Calculated Fermi velocity and density of states near the Fermi level for crystals of three elements

Below are 8 crystals of three elements. We calculated their Fermi velocity and density of states near the Fermi level with optB88-vdW, using SIESTA. Before these calculations, the structures were relaxed with a different method, PBE. No calculation is needed for the mean atomic mass. The formula gives it.

| crystal | structure | mean Fermi velocity (×10⁵ m/s) | mean atomic mass (u) | DOS within 0.2 eV of the Fermi level (states/eV per atom) |
|---|---|---|---|---|
| ZrNbZn2 | Amm2 | 2.79 | 78.72 | 1.148 |
| YHf2V | Pmm2 | 2.24 | 124.21 | 1.115 |
| YHf2Nb | Pmm2 | 2.63 | 134.70 | 1.047 |
| Ti2PN | P4/mmm | 5.17 | 35.18 | 0.581 |
| CrMoC2 | P4/mmm | 3.76 | 42.99 | 0.507 |
| In2PN | P4/mmm | 4.75 | 68.66 | 0.452 |
| NiAuSb2 | P-3m1 | 6.53 | 124.80 | 0.441 |
| AlNiAg | I4mm | 7.27 | 64.52 | 0.393 |

The Fermi velocity is highest for AlNiAg (7.27 ×10⁵ m/s) and lowest for YHf2V (2.24 ×10⁵ m/s). Crystals with a higher density of states near the Fermi level tend to have a lower Fermi velocity. Not all crystals follow it. ZrNbZn2 has a higher density of states near the Fermi level than YHf2V, 1.148 states/eV per atom versus 1.115 states/eV per atom. Its Fermi velocity, however, is higher: 2.79 ×10⁵ m/s versus 2.24 ×10⁵ m/s.